Point defects in crystals that contain hafnium, calculated outward shift of the neighbours and maximum shift of a host atom

For 9 point defects in crystals that contain hafnium, outward shift of the neighbours and maximum shift of a host atom were calculated with PET-OMat-S using UPET. The results are tabulated below.

| crystal | crystal structure | defect | mean outward shift of neighbours (Å) | max. shift of a host atom (Å) |
|---|---|---|---|---|
| Hf4CN3 | Pm-3m | N-on-C antisite, cell of 32 atoms | 0.03 | 0.03 |
| HfTi3Si4 | Pm | Si vacancy (site 3 of 4), cell of 31 atoms | -0.01 | 0.13 |
| HfRe2 | P6_3/mmc | Re-on-Hf antisite, cell of 36 atoms | -0.02 | 0.09 |
| Hf3Nb2CN4 | R-3m | Nb-on-Hf antisite (site 2 of 2), cell of 40 atoms | 0.05 | 0.09 |
| ZrHfO4 | P-42_1m | Zr vacancy, cell of 23 atoms | 0.35 | 0.80 |
| ZrHfTiN3 | P3m1 | Ti-on-Hf antisite, cell of 24 atoms | -0.01 | 0.06 |
| Hf3TaNb2N6 | P3m1 | Nb vacancy (site 2 of 2), cell of 47 atoms | 0.06 | 0.09 |
| Zr3HfN4 | R-3m | Zr-on-Hf antisite, cell of 32 atoms | 0.04 | 0.04 |
| ZrHf3C2N2 | I4/mmm | Zr vacancy, cell of 31 atoms | 0.08 | 0.08 |

In this set, the outward shift of the neighbours does not follow the maximum shift of a host atom in any clear way.